# Density of states near the Fermi level and substitution energy of gallium-doped crystals

For 8 gallium-doped crystals, the table gives the density of states near the Fermi level and substitution energy that PBEsol calculations in the unnamed code yield.

```
crystal    crystal structure                      defect  DOS within 0.4 eV of the Fermi level (states/eV per atom)  substitution energy (eV)
TaSi4C5                 P3m1  Ga-doped, cell of 40 atoms                                                      0.108                     -0.14
In                    I4/mmm  Ga-doped, cell of 32 atoms                                                      0.414                      0.14
Cu                       fcc  Ga-doped, cell of 27 atoms                                                      0.284                     -0.56
MoN                 P6_3/mmc  Ga-doped, cell of 32 atoms                                                      0.388                      2.17
AlB2                  P6/mmm  Ga-doped, cell of 72 atoms                                                      0.127                      3.30
WSi2                  I4/mmm  Ga-doped, cell of 27 atoms                                                      0.205                      4.27
PbO2                    Pnma  Ga-doped, cell of 24 atoms                                                      0.698                     -0.17
TaNb3Al12               P2/m  Ga-doped, cell of 32 atoms                                                      0.174                      0.00
```

Across the table, the density of states near the Fermi level and the substitution energy vary without any evident connection. The substitution energy ranges from -0.56 eV for Ga-doped Cu to 4.27 eV for Ga-doped WSi2.